Crystals of four elements: longitudinal speed of sound and bulk modulus

Here we collect calculated values of the longitudinal speed of sound and bulk modulus for 15 crystals of four elements. Every value comes from SevenNet-l3i5 calculations run in SevenNet.

\begin{tabular}{lrr}
\hline
crystal & longitudinal speed of sound (km/s) & bulk modulus (GPa) \\
\hline
HfTiTaN3 (P3m1) & 5.8 & 271.41 \\
Ti3Mo3Si2C4 (P3m1) & 7.2 & 213.89 \\
YSc2In2N5 (Cmcm) & 6.9 & 164.97 \\
Ca2ZrTiO6 (C2/m) & 8.0 & 161.22 \\
Ba3HfTi2O9 (P-3m1) & 6.5 & 158.86 \\
CaLaAlO4 (I4mm) & 7.0 & 154.38 \\
Ba3HfSn2O9 (P4/mmm) & 6.1 & 145.58 \\
Ba3Nb2SnO9 (Cmmm) & 6.1 & 144.28 \\
BaZr2SnO6 (Pmm2) & 5.6 & 111.94 \\
LiHf2BiO6 (R3) & 4.5 & 103.37 \\
Zr10AlIn6Sn (P-31m) & 4.3 & 96.44 \\
NaYZr2O6 (Pmm2) & 5.0 & 83.70 \\
La4SeS3O4 (Cm) & 4.8 & 83.29 \\
Cd5Te2SeS2 (R3m) & 3.4 & 41.10 \\
Na6ZnAlSn (Cm) & 3.2 & 16.83 \\
\hline
\end{tabular}

There is a tendency, rather than a strict rule, for a higher bulk modulus to accompany a higher longitudinal speed of sound. The trend does not hold for HfTiTaN3 and CaLaAlO4. Although the bulk modulus of HfTiTaN3 is higher (271.41 GPa against 154.38 GPa), its longitudinal speed of sound of 5.8 km/s is lower than the 7.0 km/s of CaLaAlO4.